## Computed formation energy and density of states near the Fermi level across crystals of space group Immm

Using GPAW with r2SCAN, we calculated the formation energy and density of states near the Fermi level of 9 crystals of space group Immm. The results are tabulated here.

| crystal | formation energy (eV/atom) | DOS within 0.2 eV of the Fermi level (states/eV per atom) |
|---|---|---|
| Ag3H2S | 0.197 | 0.1 |
| Sr3Al2Si2 | -0.487 | 0.3 |
| Ba3Al2Pb2 | -0.598 | 0.3 |
| Zr4HfN5 | -1.941 | 0.3 |
| GaIn2S3 | -0.533 | 0.3 |
| Zr4NbN5 | -1.786 | 0.4 |
| GaIn2Te3 | -0.334 | 0.4 |
| ZrTi2N3 | -1.883 | 0.4 |
| TiGe2 | -0.237 | 0.5 |

Formation energies range from -1.941 eV/atom for Zr4HfN5 to 0.197 eV/atom for Ag3H2S. We see no systematic dependence of density of states near the Fermi level on formation energy here. Among the 3 crystals that contain zirconium, the mean formation energy is -1.870 eV/atom. For all others it is -0.332 eV/atom.